**Results for crystals of space group C2/m: band gap, volume per atom and density**

The table below lists the band gap, volume per atom and density of 14 crystals of space group C2/m, calculated with PBE+D3(BJ) in Quantum ESPRESSO 7.5.

```
crystal      band gap (eV)  volume per atom (Å³)  density (g/cm³)
MgCdH4O4              2.42                  9.02              3.8
As                    0.00                 19.54              6.4
Li2As3                0.50                 21.35              3.7
BiSbS3                0.51                 23.99              5.9
GaIn2Se3              0.79                 24.84              6.0
Sn2Pb2Se3S3           0.00                 24.91              6.6
Bi4P3Cl3              0.00                 25.03              6.9
AgBiCl4               1.67                 27.64              4.6
In4Se3S               0.46                 28.64              5.3
BiSbTe2S              0.00                 29.53              7.0
CdAsTe3               0.00                 30.82              6.1
CdSbTe3               0.00                 32.82              6.2
SbBr3                 2.19                 34.01              4.4
BiBr3                 2.69                 35.42              5.3
```

In most cases, the crystals whose band gap is larger are those whose density is lower. BiBr3 and Li2As3 go against this tendency. The band gap is 2.69 eV for BiBr3 and 0.50 eV for Li2As3, so it is larger for BiBr3, but the density of BiBr3 is higher: 5.3 g/cm³ compared with 3.7 g/cm³.

On average, the density is 6.4 g/cm³ for the 3 crystals that contain tellurium. For the remaining crystals it is 5.4 g/cm³. Of all crystals in the table, BiSbTe2S has the highest density (7.0 g/cm³), and Li2As3 has the lowest density (3.7 g/cm³).

Measured band gaps are usually larger than those calculated with PBE+D3(BJ).